## Calculated lattice parameter b, Young's modulus and entropy at 298 K for crystals of space group Cmcm

The table lists 10 crystals of space group Cmcm together with their lattice parameter b, Young's modulus and entropy at 298 K, as calculated with r2SCAN in VASP 6.6.1. The mean atomic mass in the table follows from the formula alone, so no calculation was needed for it.

| crystal | b (Å) | Young's modulus (GPa) | entropy at 298 K (J/(K·mol of atoms)) | mean atomic mass (u) |
|---|---|---|---|---|
| VInO4 | 8.518 | 116.97 | 19.03 | 38 |
| Sn | 12.904 | 51.54 | 44.15 | 119 |
| HfSi | 9.789 | 249.55 | 27.02 | 103 |
| ScVO4 | 8.438 | 130.16 | 17.38 | 27 |
| Si | 10.706 | 131.33 | 19.68 | 28 |
| TiSi | 9.366 | 240.61 | 20.15 | 38 |
| VGaO4 | 8.202 | 159.35 | 16.40 | 31 |
| VAlO4 | 8.069 | 187.06 | 13.55 | 24 |
| ZrSi | 9.945 | 238.26 | 23.82 | 60 |
| NbSi | 9.404 | 270.05 | 24.09 | 60 |

At the top end of the entropy at 298 K column is Sn (44.15 J/(K·mol of atoms)), and at the bottom end is VAlO4 (13.55 J/(K·mol of atoms)). Where the entropy at 298 K is higher, the mean atomic mass is usually higher too.

ScVO4 and VGaO4 go against this. The entropy at 298 K of ScVO4 is higher (17.38 J/(K·mol of atoms) versus 16.40 J/(K·mol of atoms)), but its mean atomic mass, 27 u, is lower than the 31 u of VGaO4. Splitting the table, we find a mean entropy at 298 K of 16.59 J/(K·mol of atoms) for the 4 crystals that contain vanadium and 26.48 J/(K·mol of atoms) for the others.